Listed below are the elastic constant C11 and minimum optical phonon frequency of 18 crystals that contain oxygen, as obtained from calculations at the SevenNet-l3i5 level with SevenNet.

| crystal | C11 (GPa) | min. optical phonon at Γ (cm⁻¹) |
|---|---|---|
| Mg2ZrHfO6 (P4/mmm) | 244.71 | -287.72 |
| LaYAl2O6 (Fm-3m) | 323.73 | -218.23 |
| Ba2TiCrO6 (P4/mmm) | 241.17 | -194.06 |
| Ca5Te4O (I4/mmm) | 60.56 | -191.87 |
| Ce2AuO4 (I4/mmm) | 327.30 | -149.89 |
| SiPb3O (Pm-3m) | 97.12 | -149.30 |
| InRePb2O6 (Fm-3m) | 221.73 | -147.03 |
| AlGaHg2O4 (P-3m1) | 227.49 | -25.30 |
| KScSiO4 (P6_3) | 57.15 | 25.67 |
| LaGa3B4O12 (R32) | 295.95 | 31.08 |
| Cu2O (Pn-3m) | 105.58 | 55.04 |
| Sc6In2O (Fm-3m) | 109.53 | 57.83 |
| NaYGe2O6 (P4/mmm) | 296.17 | 58.03 |
| LaTi2TaO8 (I-4m2) | 262.74 | 77.48 |
| Ce2SnO6 (P-3m1) | 255.23 | 78.54 |
| Ti3InO6 (R3) | 202.53 | 79.43 |
| ZnSnO3 (R32) | 241.83 | 80.25 |
| Ba2TaRuO6 (P4/mmm) | 292.02 | 87.05 |

The highest minimum optical phonon frequency in the table belongs to Ba2TaRuO6, with 87.05 cm⁻¹. At the other end of the range lies Mg2ZrHfO6, with -287.72 cm⁻¹. No consistent tendency in the minimum optical phonon frequency can be read from the elastic constant C11 for this set of crystals. With elastic constant C11 values of 244.71 GPa and 241.83 GPa, Mg2ZrHfO6 and ZnSnO3 are almost indistinguishable in this respect, whereas their minimum optical phonon frequency values, -287.72 cm⁻¹ and 80.25 cm⁻¹, are clearly distinct. Negative entries in the phonon frequency table represent imaginary frequencies. Their presence shows that the structure is not stable in the form considered.